We begin with a table of 11 crystals that contain silicon and their c/a ratio and band gap. The values come from calculations with PBE, carried out in the unnamed code.

```json
[
  {"crystal": "SiO2", "structure": "P3_121", "c/a": 1.10, "band gap (eV)": 5.7},
  {"crystal": "ZrSiO4", "structure": "I4_1/amd", "c/a": 0.90, "band gap (eV)": 4.6},
  {"crystal": "Si3N4", "structure": "P6_3/m", "c/a": 0.38, "band gap (eV)": 4.2},
  {"crystal": "SiS2", "structure": "I-42d", "c/a": 1.54, "band gap (eV)": 3.3},
  {"crystal": "CaAlSiH", "structure": "P3m1", "c/a": 1.13, "band gap (eV)": 0.4},
  {"crystal": "WSi2", "structure": "I4/mmm", "c/a": 2.44, "band gap (eV)": 0.0},
  {"crystal": "TaSi2", "structure": "P6_222", "c/a": 1.38, "band gap (eV)": 0.0},
  {"crystal": "Co2Si", "structure": "P4/nmm", "c/a": 1.67, "band gap (eV)": 0.0},
  {"crystal": "NbSi2", "structure": "P6_222", "c/a": 1.38, "band gap (eV)": 0.0},
  {"crystal": "VSi2", "structure": "P6_222", "c/a": 1.39, "band gap (eV)": 0.0},
  {"crystal": "NbSi2", "structure": "P6_422", "c/a": 1.38, "band gap (eV)": 0.0}
]
```

Among the crystals in the table, WSi2 has the largest c/a ratio (2.44), and Si3N4 has the smallest c/a ratio (0.38). The c/a ratio and the band gap tend to move in opposite directions: where the c/a ratio is larger, the band gap is mostly smaller. We should not read too much into this tendency. For SiS2 the c/a ratio is 1.54 and for TaSi2 it is 1.38, so SiS2 has the larger c/a ratio. Its band gap, however, is larger, at 3.3 eV against 0.0 eV.